# Mean nearest-neighbour distance and product of resistivity and mean free path of crystals of two elements

The table lists the mean nearest-neighbour distance and product of resistivity and mean free path of 11 crystals of two elements, calculated with PBE in VASP 6.6.1.

```
crystal   structure  mean nearest-neighbour distance (Å)  resistivity × mean free path (×10⁻¹⁶ Ω m²)
YAg2         I4/mmm                               3.0450                                        16.4
LuPd3    Cu3Au type                               2.8931                                        12.7
AuSn      NiAs type                               2.8721                                        11.3
LaSn3    Cu3Au type                               3.4082                                         9.9
In3Ni        P4/mmm                               2.8545                                         9.9
AgRh         P4/nmm                               2.7051                                         9.8
CuSn      NiAs type                               2.6358                                         9.1
NiCu3        I4/mmm                               2.5352                                         8.5
Ti3Ni    Cu3Au type                               2.7826                                         8.2
LiGa2      fluorite                               2.5929                                         7.3
NiAu         P4/mmm                               2.6628                                         6.9
```

Where the product of resistivity and mean free path is larger, the mean nearest-neighbour distance is mostly larger too. NiCu3 and NiAu are one exception. NiCu3 has the larger product of resistivity and mean free path of the two, 8.5 ×10⁻¹⁶ Ω m² compared with 6.9 ×10⁻¹⁶ Ω m², while its mean nearest-neighbour distance, 2.5352 Å, is smaller than that of NiAu, 2.6628 Å.

Although their product of resistivity and mean free path is almost equal, 9.9 ×10⁻¹⁶ Ω m² for LaSn3 and 9.8 ×10⁻¹⁶ Ω m² for AgRh, the two differ clearly in mean nearest-neighbour distance: 3.4082 Å against 2.7051 Å. Of the crystals listed, LaSn3 has the largest mean nearest-neighbour distance (3.4082 Å) and NiCu3 the smallest (2.5352 Å).